Films that contain tantalum: work function, surface energy and density of states near the Fermi level

Below are 14 films that contain tantalum with their work function, surface energy and density of states near the Fermi level. The values come from PBEsol calculations in Quantum ESPRESSO 7.5.

| crystal | crystal structure | film | work function (eV) | surface energy (J/m²) | DOS within 0.2 eV of the Fermi level (states/eV per atom) |
|---|---|---|---|---|---|
| TaCo3(0001) | R-3m | 16.4 Å | 5.0 | 2.97 | 0.95 |
| TaNb2Ru9(0001) | P-3m1 | 20.0 Å | 4.8 | 2.59 | 1.08 |
| TaAlRu2(110) | Heusler | 4.3 Å | 4.8 | 2.79 | 0.78 |
| TaW2Mo(001) | C2/c | 9.0 Å | 4.7 | 3.24 | 0.68 |
| Ta2AlCu(110) | Pmmm | 9.2 Å | 4.7 | 2.29 | 0.80 |
| TaNbAsP(010) | Imm2 | 5.1 Å | 4.5 | 2.83 | 0.96 |
| TaWMo(100) | Fmm2 | 6.4 Å | 4.1 | 3.87 | 1.34 |
| TaAl2Pt(010) | Pmc2_1 | 5.7 Å | 4.0 | 2.45 | 1.08 |
| Ta2CN(11-20) | P3m1 | 4.8 Å | 4.0 | 1.72 | 0.39 |
| Ta2VN3(10-11) | P-62m | 7.2 Å | 4.0 | 2.69 | 0.50 |
| TiTa2W2C5(110) | I4/mmm | 8.8 Å | 3.9 | 1.63 | 0.45 |
| TiTaC2(10-10) | R-3m | 3.6 Å | 3.7 | 3.28 | 0.37 |
| HfTaC2(110) | P4/mmm | 9.0 Å | 3.6 | 1.77 | 0.21 |
| TiTa2Nb2N5(100) | C2/m | 10.4 Å | 3.4 | 1.97 | 0.43 |

The work function ranges from 3.4 eV for TiTa2Nb2N5(100) to 5.0 eV for TaCo3(0001). There is a general tendency for the work function to increase with the density of states near the Fermi level. Compare TaWMo(100) with TaAlRu2(110): the density of states near the Fermi level is 1.34 states/eV per atom and 0.78 states/eV per atom respectively, so TaWMo(100) has the higher density of states near the Fermi level, yet its work function is smaller (4.1 eV against 4.8 eV). Averaged over the 3 crystals that contain titanium, the work function is 3.7 eV, against 4.4 eV for the rest.